**Table of density and mean nearest-neighbour distance, crystals that contain cerium**

Calculated density and mean nearest-neighbour distance for 10 crystals that contain cerium follow. Method: SevenNet-l3i5, program: SevenNet 0.13.0. Unlike the other columns, mean atomic mass is fixed by the formula.

<table>
<tr><th>crystal</th><th>structure</th><th>density (g/cm³)</th><th>mean atomic mass (u)</th><th>mean nearest-neighbour distance (Å)</th></tr>
<tr><td>CeC</td><td>rock salt</td><td>7.212</td><td>76</td><td>2.5969</td></tr>
<tr><td>CeN</td><td>rock salt</td><td>7.963</td><td>77</td><td>2.5234</td></tr>
<tr><td>CeFeCoGe2</td><td>I-4m2</td><td>8.087</td><td>80</td><td>2.5095</td></tr>
<tr><td>CeO2</td><td>fluorite</td><td>7.006</td><td>57</td><td>2.3662</td></tr>
<tr><td>Ce3HfO8</td><td>P4/mmm</td><td>7.813</td><td>61</td><td>2.3084</td></tr>
<tr><td>Ce2AuO4</td><td>I4/mmm</td><td>8.720</td><td>77</td><td>2.2696</td></tr>
<tr><td>CeZr3O8</td><td>Pm-3m</td><td>6.297</td><td>45</td><td>2.2519</td></tr>
<tr><td>Ce2TaPO8</td><td>Cm</td><td>6.919</td><td>52</td><td>1.9110</td></tr>
<tr><td>Ce2SiSnO8</td><td>I-4m2</td><td>5.371</td><td>46</td><td>1.8938</td></tr>
<tr><td>CeVO4</td><td>I4_1/amd</td><td>4.838</td><td>43</td><td>1.8712</td></tr>
</table>

Density ranges from 4.838 g/cm³ for CeVO4 to 8.720 g/cm³ for Ce2AuO4. A higher mean atomic mass generally goes with a higher density, though not in every case. The tendency does not hold for CeC and Ce3HfO8. Despite a higher mean atomic mass (76 u against 61 u), CeC has a lower density, 7.212 g/cm³ against 7.813 g/cm³. The volume per atom of CeC is 17.513 Å³, compared with 12.873 Å³ for Ce3HfO8. This is why CeC ends up less dense although its atoms are heavier. Density is mean atomic mass over volume per atom.

Calculations like these say nothing about synthesis. Some of the crystals listed exist only on paper.